### Maximum atomic spin moment and density of states near the Fermi level of films that contain cobalt

Calculations with WC in GPAW provide the maximum atomic spin moment and density of states near the Fermi level of the 7 films that contain cobalt compiled below. The calculations used structures previously relaxed with PBE.

\begin{tabular}{lrrrr}
\hline
crystal & crystal structure & film & max. spin moment of an atom (μB) & DOS within 0.2 eV of the Fermi level (states/eV per atom) \\
\hline
Al2CoRh(110) & P4/mmm & 8.3 Å & 0.396 & 0.528 \\
CaCo2As2(100) & I4/mmm & 4.0 Å & 0.010 & 0.798 \\
Co5Pd2(0001) & – & 14 Å, Pd at the surface & 1.763 & 0.965 \\
Fe3Co2(001) & – & 7 Å, Co at the surface & 2.424 & 1.032 \\
Co5Ir2(0001) & – & 14 Å, Ir at the surface & 1.707 & 1.059 \\
Co5Rh2(0001) & – & 14 Å, Rh at the surface & 1.794 & 1.126 \\
CoPt(101) & P4/mmm & 13.1 Å & 1.950 & 1.216 \\
\hline
\end{tabular}

A larger maximum atomic spin moment generally goes with a higher density of states near the Fermi level in this set. Fe3Co2(001) and Co5Rh2(0001) run counter to this trend. The maximum atomic spin moment is 2.424 μB for Fe3Co2(001) and 1.794 μB for Co5Rh2(0001), whereas the density of states near the Fermi level is 1.032 states/eV per atom and 1.126 states/eV per atom, so that the density of states near the Fermi level of Fe3Co2(001) is lower despite its larger maximum atomic spin moment. With 2.424 μB, Fe3Co2(001) shows the largest maximum atomic spin moment of the crystals listed, whereas CaCo2As2(100) shows the smallest maximum atomic spin moment, 0.010 μB.